This table holds 15 crystals of two elements. Its columns give the volume per atom and density. All values came from optPBE-vdW calculations in VASP 6.6.1.

```
crystal    structure  volume per atom (Å³)  density (g/cm³)
PbTe       rock salt                  35.9             7.73
FeI2       CdI2 type                  32.4             5.30
PbSe       rock salt                  30.4             7.80
PbS        rock salt                  27.4             7.24
Mg3Sb2         P-3m1                  26.8             3.92
GaAs        wurtzite                  24.1             4.99
PtS2       CdI2 type                  19.7             7.29
ScS        rock salt                  18.0             3.55
TaF3       ReO3 type                  17.7             5.59
NbIr          P4/mmm                  16.2            14.62
CaNi2    cubic Laves                  15.6             5.58
AlRu       CsCl type                  13.6             7.79
TiO2        P4_2/mnm                  10.7             4.13
NiO        rock salt                   9.4             6.61
Al2O3            R-3                   9.2             3.68
```

In these crystals, the density did not follow the volume per atom in any clear way. Mean atomic mass in u, divided by volume per atom in Å³, gives density. Times 1.6605, it comes out in g/cm³. The 3 crystals that contain lead had a mean volume per atom of 31.2 Å³. The others averaged 17.8 Å³. The volume per atom ranged from 9.2 Å³ for Al2O3 to 35.9 Å³ for PbTe. We followed one group downward: PbS 27.4 Å³, PbSe 30.4 Å³, PbTe 35.9 Å³. The volume per atom grew at each step.